Table of minimum direct gaps for crystals of two elements

For 16 crystals of two elements I computed minimum direct gaps at the WC level in GPAW 26.7.0. The table gives the values. I took the crystal structures from a previous relaxation with PBEsol. I derived the mean atomic mass from each formula. It is not a calculated result.

| crystal | structure | mean atomic mass (u) | minimum direct gap (eV) |
|---|---|---|---|
| ZnSe | P6_3mc | 72.18 | 1.216 |
| Sn3N4 | Fd-3m | 58.88 | 0.431 |
| WO3 | P2_1/c | 57.96 | 1.489 |
| Si3Ge5 | P3m1 | 55.93 | 0.243 |
| Si7Ge9 | Pm | 53.14 | 0.220 |
| SiGe | Pmma | 50.36 | 0.342 |
| SnO2 | rutile | 50.24 | 0.903 |
| BeSe | zinc blende | 43.99 | 4.218 |
| ZnO | rock salt | 40.69 | 2.250 |
| GeO2 | P3_221 | 34.88 | 3.462 |
| MgS | rock salt | 28.18 | 3.729 |
| CaC2 | I4/mmm | 21.37 | 2.204 |
| BP | zinc blende | 20.89 | 3.462 |
| SiC | P3m1 | 20.05 | 3.114 |
| SiO2 | P3_221 | 20.03 | 6.101 |
| SiO2 | P2_12_12_1 | 20.03 | 6.035 |

In most cases a larger minimum direct gap goes along with a lower mean atomic mass. ZnSe and Si7Ge9 are an exception. ZnSe has the larger minimum direct gap (1.216 eV against 0.220 eV). Yet its mean atomic mass is higher, at 72.18 u against 53.14 u. Among the entries, 4 crystals contain germanium. Their mean minimum direct gap comes to 1.067 eV, while the remaining crystals give 2.929 eV.